# Crystals of space group P3m1: mean nearest-neighbour distance and Debye temperature

Let's look at 15 crystals of space group P3m1. We use MACE with MACE-MPA-0 to calculate their mean nearest-neighbour distance and Debye temperature, and the table sums them up.

```
crystal        mean nearest-neighbour distance (Å)  elastic Debye temperature (K)
CdHgTeSe                                     2.764                            147
Mg8Hg4Te7Se4S                                2.694                            179
Co5CuAg6                                     2.631                            282
Mg6TeSe3S2                                   2.559                            264
CoRh                                         2.558                            478
AlIn5As2P4                                   2.550                            272
Co2Ir                                        2.520                            438
Co2CuW                                       2.517                            328
Co3Cu2Ru                                     2.510                            422
CoNi2Cu                                      2.477                            433
ZrFe6Si3Ge3                                  2.451                            502
AlInSbN                                      2.174                            239
ZrTiVN3                                      2.135                            659
MgZrN2                                       2.110                            536
NbSiC2                                       1.979                            448
```

The Debye temperature runs from 147 K for CdHgTeSe up to 659 K for ZrTiVN3. If we compare any two crystals, the one with the higher Debye temperature most often has the smaller mean nearest-neighbour distance.

Compare CoRh with AlInSbN. With 478 K against 239 K, CoRh has the higher Debye temperature, yet its mean nearest-neighbour distance of 2.558 Å comes out larger than the 2.174 Å we find for AlInSbN. If we split the table, the 3 crystals that contain zirconium average 566 K in Debye temperature, while the rest average 328 K.